## Computed values of mean nearest-neighbour distance and minimum direct gap for crystals that contain tellurium

Quantum ESPRESSO calculations at the WC level were carried out for 12 crystals that contain tellurium, and the resulting mean nearest-neighbour distance and minimum direct gap are tabulated below. The column of mean atomic masses is taken from the formulas and does not stem from the calculations.

| crystal | mean nearest-neighbour distance (Å) | minimum direct gap (eV) | mean atomic mass (u) |
|---|---|---|---|
| BeTe (zinc blende) | 2.43 | 3.670 | 68.31 |
| BeTe (wurtzite) | 2.43 | 2.768 | 68.31 |
| MgTe (wurtzite) | 2.79 | 2.390 | 75.95 |
| MgTe (zinc blende) | 2.79 | 2.343 | 75.95 |
| Rb2Te (antifluorite) | 3.66 | 2.220 | 99.51 |
| Na2Mg3Te4 (P-43m) | 2.88 | 2.046 | 69.92 |
| KLiCdTe2 (I-4m2) | 3.02 | 1.303 | 82.73 |
| PbTe (P6_3/mmc) | 3.14 | 1.004 | 167.40 |
| ZnCdTe2 (P3m1) | 2.68 | 0.673 | 108.25 |
| HgTe (P3_221) | 2.75 | 0.564 | 164.09 |
| KLiHgTe2 (I-4m2) | 3.04 | 0.468 | 100.37 |
| Cd2TeS (P-4m2) | 2.62 | 0.371 | 96.12 |

The minimum direct gap is mostly smaller where the mean atomic mass is higher. An exception is formed by PbTe and Cd2TeS: the mean atomic mass of PbTe (167.40 u) is higher than that of Cd2TeS (96.12 u), yet its minimum direct gap (1.004 eV) is larger than that of Cd2TeS (0.371 eV). The minimum direct gap ranges from 0.371 eV for Cd2TeS to 3.670 eV for BeTe (zinc blende). When the 3 crystals that contain cadmium are taken separately, their mean minimum direct gap is 0.782 eV, against 1.941 eV for all others.